**Worked example: shear modulus, elastic constant C11 and longitudinal speed of sound of crystals of two elements**

The table below lists the calculated shear modulus, elastic constant C11 and longitudinal speed of sound of 12 crystals of two elements, obtained with PBEsol in VASP.

```
crystal              shear modulus (GPa)  C11 (GPa)  longitudinal speed of sound (km/s)
NaGe3 (Cu3Au type)                  18.7      77.52                               3.906
NaCd3 (Cu3Au type)                  13.5      50.54                               2.888
CdTe (zinc blende)                  14.2      52.73                               3.203
CuPt7 (Fm-3m)                       90.0     366.67                               4.420
SrSi2 (CdI2 type)                   35.2     130.55                               5.497
Al3Cu (I4/mmm)                      36.1     169.27                               6.054
CuBr (rock salt)                    15.8      90.50                               3.666
WSe3 (P6/mmm)                       31.2     127.20                               4.335
GaRu3 (Cu3Au type)                  54.8     310.88                               5.476
NiO (zinc blende)                   21.4     173.87                               5.708
NaNi2 (cubic Laves)                 56.0     162.78                               5.469
LuTl3 (Cu3Au type)                  16.8      71.81                               2.456
```

At the top of the range stands Al3Cu, with a longitudinal speed of sound of 6.054 km/s. At the bottom stands LuTl3, with 2.456 km/s. If the rows are compared pairwise, the one with the higher elastic constant C11 usually also has the higher longitudinal speed of sound.

CuPt7 runs against this trend. Its elastic constant C11 is higher than that of SrSi2 (366.67 GPa against 130.55 GPa), yet its longitudinal speed of sound is lower (4.420 km/s against 5.497 km/s). Another exception appears with GaRu3 and Al3Cu: GaRu3 has the higher elastic constant C11 (310.88 GPa against 169.27 GPa), yet its longitudinal speed of sound is lower than that of Al3Cu (5.476 km/s against 6.054 km/s).